This table contains 15 crystals of four elements together with their minimum optical phonon frequency, maximum zone-centre phonon frequency without LO shift, effective electron mass and minimum direct gap. None of the values were taken from elsewhere, since I calculated all of them with PBEsol in VASP 6.6.1.

| crystal | structure | min. optical phonon at Γ (cm⁻¹) | max. phonon at Γ, no LO shift (cm⁻¹) | electron mass (mₑ) | minimum direct gap (eV) |
|---|---|---|---|---|---|
| HfSi2GeO8 | I-4m2 | −68.7 | 1067.40 | 0.4 | 1.61 |
| HfSi2GeO8 | Pmmm | 91.2 | 928.50 | 0.5 | 1.75 |
| Cs2HgS2O6 | R-3m | 63.5 | 911.34 | 0.4 | 1.88 |
| K3Ta2NbO9 | P4/mmm | −167.6 | 829.78 | 0.4 | 2.21 |
| NbInGe2O6 | P4/mmm | −298.1 | 812.83 | 0.3 | 1.62 |
| YAl2Ga3N6 | P-4m2 | 58.1 | 749.53 | 0.3 | 1.73 |
| BaZr2SnO6 | Amm2 | −89.8 | 716.72 | 0.7 | 3.39 |
| Y3Al2InN6 | P31m | 116.2 | 681.88 | 0.2 | 1.32 |
| BeCd2SeS2 | P3m1 | 31.2 | 595.00 | 0.1 | 0.88 |
| CdAg2SiS4 | I-42m | 36.5 | 497.60 | 0.2 | 1.03 |
| MgZn3Se2S2 | P3m1 | 43.9 | 363.27 | 0.1 | 1.48 |
| Zn3CdSeS3 | R3m | 60.6 | 307.23 | 0.1 | 1.43 |
| K2CuAsCl6 | Fm-3m | −42.1 | 286.61 | 0.3 | 1.64 |
| NaMgCuTe2 | P-4m2 | 42.7 | 286.35 | 0.1 | 1.01 |
| MgScTe2I | I-4m2 | −25.3 | 279.39 | 0.6 | 0.82 |

Of all the crystals in the table, HfSi2GeO8 (I-4m2) has the highest maximum zone-centre phonon frequency without LO shift (1067.40 cm⁻¹) and MgScTe2I the lowest (279.39 cm⁻¹). Crystals with a higher maximum zone-centre phonon frequency without LO shift mostly have a larger minimum direct gap as well, though this is a tendency and not a strict rule. An example that breaks the pattern is HfSi2GeO8 (I-4m2) compared with BaZr2SnO6. Its maximum zone-centre phonon frequency without LO shift (1067.40 cm⁻¹) is higher than that of BaZr2SnO6 (716.72 cm⁻¹), and still its minimum direct gap (1.61 eV) is smaller than the 3.39 eV of BaZr2SnO6. Some frequencies in the table are negative. These are imaginary frequencies, and they show that the structure is not stable as it is.